The table below lists the lattice parameter a, density and band gap of 8 crystals of space group P-43m, all calculated with BLYP in VASP.

| crystal | a (Å) | density (g/cm³) | band gap (eV) |
|---|---|---|---|
| Y3ZnTlP4 | 6.60 | 3.8 | 1.215 |
| Si7Sn | 5.70 | 2.8 | 0.422 |
| Al4SbAs3 | 5.94 | 3.6 | 0.804 |
| Be4SeS3 | 5.00 | 2.8 | 3.004 |
| Mg3BeTe4 | 6.39 | 3.8 | 2.284 |
| CuBC4N4 | 5.48 | 1.8 | 3.199 |
| Ga4SbAs3 | 6.00 | 4.8 | 0.000 |
| Be4Se3S | 5.16 | 3.7 | 2.936 |

Looking at the lattice parameter a, the values span from 5.00 Å for Be4SeS3 to 6.60 Å for Y3ZnTlP4. On the whole, the lattice parameter a follows the density: where the density is higher, the lattice parameter a tends to be larger too. One exception to this is Be4Se3S, which has a higher density than Si7Sn (3.7 g/cm³ against 2.8 g/cm³), yet its lattice parameter a of 5.16 Å is smaller than the 5.70 Å of Si7Sn.